# Computed minimum direct gap and ionisation energy for films with (110) faces

Listed below are the minimum direct gap and ionisation energy of 9 films with (110) faces, as calculated with MS2 in VASP 6.6.1. All structures were first relaxed with r2SCAN, and these relaxed structures were used here.

```json
[
  {"crystal": "InSb(110)", "crystal structure": "zinc blende", "film": "6.9 Å", "minimum direct gap (eV)": 0.9, "ionisation energy (eV)": 4.715},
  {"crystal": "InAgSe2(110)", "crystal structure": "I-42d", "film": "13.1 Å", "minimum direct gap (eV)": 1.1, "ionisation energy (eV)": 5.706},
  {"crystal": "InN(110)", "crystal structure": "zinc blende", "film": "10.6 Å", "minimum direct gap (eV)": 0.5, "ionisation energy (eV)": 5.238},
  {"crystal": "SnS2(110)", "crystal structure": "I-42d", "film": "13.6 Å", "minimum direct gap (eV)": 1.9, "ionisation energy (eV)": 6.743},
  {"crystal": "Ta2O5(110)", "crystal structure": "C2/c", "film": "9.1 Å", "minimum direct gap (eV)": 3.2, "ionisation energy (eV)": 6.710},
  {"crystal": "YAsO4(110)", "crystal structure": "I4_1/amd", "film": "10.0 Å", "minimum direct gap (eV)": 4.0, "ionisation energy (eV)": 7.768},
  {"crystal": "Pb2SeS(110)", "crystal structure": "P4/mmm", "film": "9.0 Å", "minimum direct gap (eV)": 0.9, "ionisation energy (eV)": 4.484},
  {"crystal": "MgO(110)", "crystal structure": "zinc blende", "film": "16.3 Å", "minimum direct gap (eV)": 3.4, "ionisation energy (eV)": 5.588},
  {"crystal": "NbBiO4(110)", "crystal structure": "Cmc2_1", "film": "7.6 Å", "minimum direct gap (eV)": 2.9, "ionisation energy (eV)": 6.853}
]
```

Sorting by ionisation energy brings out a trend: the minimum direct gap is mostly larger where the ionisation energy is higher, even if not in every case. One exception is SnS2(110): its ionisation energy is higher than that of MgO(110) (6.743 eV against 5.588 eV), yet its minimum direct gap is smaller, at 1.9 eV against 3.4 eV.